## Table of band gap and density for crystals that contain potassium

This table covers 11 crystals that contain potassium. Its columns hold the band gap and density, which we obtain from PBEsol calculations in CP2K 2026.2.

| crystal | band gap (eV) | density (g/cm³) |
|---|---|---|
| KCl (rock salt) | 5.04 | 2.0 |
| KAsCO (R3m) | 2.68 | 2.1 |
| K4CdAs2 (R-3m) | 0.61 | 2.6 |
| RbKTiCl6 (F-43m) | 2.09 | 2.7 |
| KLiTe (P4/nmm) | 2.37 | 3.3 |
| K2SeBr6 (Fm-3m) | 1.29 | 3.8 |
| K2InAgBr6 (Fm-3m) | 0.00 | 4.0 |
| K2Pt (antifluorite) | 1.32 | 4.4 |
| KHgBr3 (cubic perovskite) | 0.00 | 4.7 |
| KRh2P2 (I4/mmm) | 0.00 | 5.2 |
| K2TaBiO6 (P4/mmm) | 0.00 | 6.7 |

Crystals with a higher density mostly have a smaller band gap. The tendency fails for KLiTe against K4CdAs2: the density of KLiTe is higher (3.3 g/cm³ versus 2.6 g/cm³), and still its band gap is larger (2.37 eV versus 0.61 eV).

Band gaps calculated with PBEsol are usually smaller than measured ones.